Using GPAW, the defect formation energy and density of states near the Fermi level were calculated at the PBE level for 10 germanium vacancies in crystals that contain tin, and the values are summarised in the following table.

```
crystal,crystal structure,defect,defect formation energy (eV),DOS within 0.4 eV of the Fermi level (states/eV per atom)
Ge5Sn,P3m1,"Ge vacancy (site 5 of 5), cell of 23 atoms",1.4,0.25
GeSn,R-3m,"Ge vacancy, cell of 27 atoms",1.7,0.29
Ge2Sn,P3m1,"Ge vacancy (site 7 of 8), cell of 35 atoms",2.2,0.24
SiGeSn2,R3m,"Ge vacancy, cell of 27 atoms",0.0,0.28
SnGeSiC,P3m1,"Ge vacancy, cell of 35 atoms",1.7,0.15
Ge3Sn,P6_3mc,"Ge vacancy (next to 3 Ge and 1 Sn), cell of 31 atoms",1.8,0.16
Si2GeSnC2,P3m1,"Ge vacancy, cell of 23 atoms",0.2,0.18
Si3Ge4Sn,R3m,"Ge vacancy (site 3 of 4), cell of 31 atoms",1.4,0.22
SiGe4Sn3,P3m1,"Ge vacancy (site 2 of 4), cell of 31 atoms",1.5,0.22
Si3Ge5Sn2,R3m,"Ge vacancy (site 5 of 5), cell of 29 atoms",1.3,0.24
```

No clear relationship between the defect formation energy and the density of states near the Fermi level is apparent in this table. The Ge vacancy in GeSn shows the highest density of states near the Fermi level (0.29 states/eV per atom) and the Ge vacancy in SnGeSiC the lowest (0.15 states/eV per atom).

All defects are treated in the neutral charge state, with the elemental phases as the reservoirs for added or removed atoms.